**Worked example: lattice parameter a and elastic constant C11 of crystals with the antifluorite structure**

Using PET-OMAD-S as implemented in UPET 0.3.1, the lattice parameter a and elastic constant C11 were calculated for 11 crystals with the antifluorite structure. The results are shown below.

| crystal | a (Å) | C11 (GPa) |
|---|---|---|
| Al2Cu | 5.73 | 159.13 |
| Ag2O | 5.63 | 134.87 |
| Ga2Pd | 5.90 | 121.25 |
| Mg2Si | 6.32 | 107.33 |
| In2Au | 6.54 | 85.27 |
| Mg2Pb | 6.83 | 66.26 |
| Ca2Pb | 7.53 | 47.60 |
| Zn2Pb | 6.49 | 45.62 |
| Rb2S | 7.67 | 31.73 |
| Na2Te | 7.25 | 30.91 |
| In2Sn | 7.11 | 30.01 |

The lattice parameter a ranges from 5.63 Å for Ag2O up to 7.67 Å for Rb2S. On the whole, the elastic constant C11 decreases as the lattice parameter a increases. Not every pair follows this. Although Mg2Pb has a larger lattice parameter a than Zn2Pb (6.83 Å against 6.49 Å), its elastic constant C11 is higher (66.26 GPa against 45.62 GPa).